The density of states near the Fermi level and Fermi velocity shown below for 6 elemental crystals were calculated with PW91, with every run done in VASP. The crystal structures used here had been relaxed beforehand with PBEsol.

```
crystal   DOS within 0.2 eV of the Fermi level (states/eV per atom)  mean Fermi velocity (×10⁵ m/s)
Nb (bcc)                                                      1.478                             5.7
Cd (fcc)                                                      0.348                            15.0
Ru (hcp)                                                      0.805                             6.6
W (bcc)                                                       0.451                             8.4
Zn (hcp)                                                      0.193                            14.6
In (bcc)                                                      0.467                            15.0
```

The density of states near the Fermi level ranges from 0.193 states/eV per atom for Zn to 1.478 states/eV per atom for Nb. Crystals with a higher density of states near the Fermi level tend to have a lower Fermi velocity, though not without exceptions. In goes against the trend when set beside Zn. Its density of states near the Fermi level is higher, 0.467 states/eV per atom against 0.193 states/eV per atom, while its Fermi velocity is higher, 15.0 ×10⁵ m/s against 14.6 ×10⁵ m/s.